The table below gives calculated values of the defect formation energy and outward shift of the neighbours for 12 oxygen vacancies in crystals that contain oxygen. All calculations used MACE-MPA-0+D3(BJ) as implemented in MACE.

| crystal | crystal structure | defect | defect formation energy (eV) | mean outward shift of neighbours (Å) |
|---|---|---|---|---|
| ZrTi3O8 | C222 | O vacancy (site 2 of 3), cell of 35 atoms | 5.1 | 0.23 |
| Cd2Sb2O7 | Fd-3m | O vacancy (4-fold site), cell of 43 atoms | 3.4 | 0.17 |
| ZrHfO4 | Cmmm | O vacancy (next to 2 Hf and 1 Zr), cell of 23 atoms | 6.3 | 0.15 |
| SiGeO4 | P-42_1m | O vacancy (next to 1 Ge and 2 Si), cell of 23 atoms | 5.6 | 0.03 |
| Al2O3 | C2/m | O vacancy (site 2 of 3), cell of 29 atoms | 8.1 | -0.03 |
| MgZnO2 | P3m1 | O vacancy (next to 1 Mg and 3 Zn), cell of 35 atoms | 4.8 | -0.09 |
| K6Si2O7 | P2_1/c | O vacancy (site 2 of 4), cell of 29 atoms | 6.2 | -0.14 |
| Si3SnO8 | Cmmm | O vacancy (next to 1 O, 2 Si and 1 Sn), cell of 23 atoms | 4.3 | -0.22 |
| Si2CO6 | C2 | O vacancy (site 3 of 3), cell of 35 atoms | 5.3 | -0.25 |
| NaClO4 | Cmcm | O vacancy (site 2 of 2), cell of 35 atoms | 0.6 | -0.27 |
| CuScO2 | P6_3/mmc | O vacancy, cell of 31 atoms | 5.5 | -0.31 |
| Mg4H2O5 | P-3m1 | O vacancy (site 2 of 3), cell of 43 atoms | 4.4 | -1.01 |

Among the crystals listed, the highest defect formation energy is found for the O vacancy in Al2O3, at 8.1 eV, while the O vacancy in NaClO4 has the lowest, at 0.6 eV. In the present data, outward shift of the neighbours and defect formation energy vary largely independently of each other.